Here we compare 7 point defects in crystals that contain oxygen by their maximum atomic spin moment and maximum gap near the Fermi level. All values come from calculations with vdW-DF-C09 in SIESTA 5.4.2. We use crystal structures that r2SCAN relaxed beforehand.

| crystal | crystal structure | defect | max. spin moment of an atom (μB) | max. gap near the Fermi level (eV) |
|---|---|---|---|---|
| ZrHfSi2O8 | Cm | 25% V | 0.92 | 1.96 |
| Ba2ZrPbO6 | I4/m | 16.7% N | 0.71 | 0.87 |
| SiO2 | P3_221 | Al-doped, cell of 27 atoms | 0.22 | 5.57 |
| Zr3TiO8 | P-43m | Bi-doped, cell of 48 atoms | 0.19 | 1.50 |
| LuYTa2O8 | C2 | Ir-doped, cell of 24 atoms | 1.03 | 1.45 |
| Y2O3 | P-3m1 | 11.1% N | 0.77 | 2.81 |
| LiNbO3 | R3c | Pt-doped, cell of 40 atoms | 0.33 | 1.69 |

Knowing the maximum atomic spin moment of a crystal in this table tells us little about its maximum gap near the Fermi level.